Summary of mean nearest-neighbour distance and density for crystals that contain cadmium

Listed are 12 crystals that contain cadmium with their mean nearest-neighbour distance and density, as calculated by PET-OMat-S+D3(BJ) in UPET. The mean atomic mass follows directly from the formula of each crystal and is not a calculated result.

| crystal | mean nearest-neighbour distance (Å) | mean atomic mass (u) | density (g/cm³) |
|---|---|---|---|
| BaSrCd4As4 (P-3m1) | 2.834 | 97 | 6.2 |
| Cd4Te3Se (Pmm2) | 2.741 | 114 | 5.7 |
| Cd2HgTe2S (Imm2) | 2.701 | 119 | 6.3 |
| Y4CdAs4S (R3m) | 2.692 | 80 | 4.2 |
| Cd5Te2Se3 (Imm2) | 2.685 | 105 | 5.7 |
| Cd2AsBr (P3m1) | 2.649 | 95 | 5.1 |
| CaCdPCl (P-6m2) | 2.640 | 55 | 3.4 |
| Cd4PTe2Br (Pmm2) | 2.625 | 102 | 5.3 |
| ZnCd2Cl6 (C2/m) | 2.552 | 56 | 3.9 |
| CdHg2S3 (Cmc2_1) | 2.548 | 102 | 6.6 |
| CdS (P3m1) | 2.538 | 72 | 4.8 |
| ZnCd2SeS2 (Imm2) | 2.422 | 72 | 4.9 |

Crystals with a higher mean atomic mass tend to have a higher density as well, though not without exceptions. An exception is seen for Cd4Te3Se and CdHg2S3: Cd4Te3Se has the higher mean atomic mass of the two (114 u against 102 u), yet its density is lower (5.7 g/cm³ against 6.6 g/cm³).

Despite the heavier atoms of Cd4Te3Se, its density is lower than that of CdHg2S3. The volume per atom is larger (33.105 Å³ against 25.720 Å³), and since density is mass over volume per atom, this accounts for the difference. If the table is divided, the 4 crystals that contain tellurium give a mean density of 5.8 g/cm³, and the others give 4.9 g/cm³. Some of the crystals considered exist only on paper. Calculations of this kind do not settle whether all of them can be made.